# Calculated maximum atomic spin moment, maximum gap near the Fermi level, distance to the site's neighbours and change in volume per atom for point defects in crystals that contain oxygen

For 10 point defects in crystals that contain oxygen, the table gives the maximum atomic spin moment, maximum gap near the Fermi level, distance to the site's neighbours and change in volume per atom as calculated in the unnamed code at the r2SCAN level.

\begin{tabular}{lrrrrrr}
\hline
crystal & crystal structure & defect & max. spin moment of an atom (μB) & max. gap near the Fermi level (eV) & mean distance to neighbours (Å) & change in volume (\%) \\
\hline
Na3VO4 & I-42m & Mo-doped, cell of 32 atoms & 0.4 & 3.405 & 1.828 & 1.288 \\
Si2GeO6 & C2 & 25\% Ga & 0.2 & 4.806 & 1.824 & 3.054 \\
ZrO2 & Pca2\_1 & 12.5\% Ca & 0.5 & 3.560 & 2.373 & 3.237 \\
CaO & rock salt & 3.7\% Ge & 0.8 & 1.471 & 2.653 & 3.515 \\
CsAuO & I4/mmm & 25\% F & 0.2 & 0.794 & 2.755 & 3.520 \\
Ga2O3 & C2/m & Ca-doped, cell of 30 atoms & 0.2 & 2.894 & 2.137 & 4.213 \\
Ta2O5 & Pmmn & 5\% As & 0.5 & 1.016 & 2.409 & 4.513 \\
CaMo2PbO8 & I-4 & 6.25\% Cl & 0.4 & 1.859 & 2.407 & 5.072 \\
LiLa2FeO6 & R-3 & 8.33\% S & 2.5 & 0.586 & 2.269 & 7.983 \\
TiO2 & P4\_2/mnm & P-doped, cell of 24 atoms & 0.4 & 1.014 & 2.389 & 9.265 \\
\hline
\end{tabular}

Crystals with a larger change in volume per atom mostly have a smaller maximum gap near the Fermi level. CaMo2PbO8 with 6.25% Cl and CsAuO with 25% F run counter to this tendency. The change in volume per atom of CaMo2PbO8 with 6.25% Cl (5.072 %) exceeds that of CsAuO with 25% F (3.520 %), whereas the maximum gap near the Fermi level of CaMo2PbO8 with 6.25% Cl (1.859 eV) is larger than that of CsAuO with 25% F (0.794 eV).

The same happens with Ca-doped Ga2O3 and CaO with 3.7% Ge: Ca-doped Ga2O3 has the larger change in volume per atom, 4.213 % versus 3.515 %, while its maximum gap near the Fermi level, 2.894 eV, is larger than that of CaO with 3.7% Ge, 1.471 eV. Of all entries, Si2GeO6 with 25% Ga has the largest maximum gap near the Fermi level (4.806 eV) and LiLa2FeO6 with 8.33% S the smallest maximum gap near the Fermi level (0.586 eV).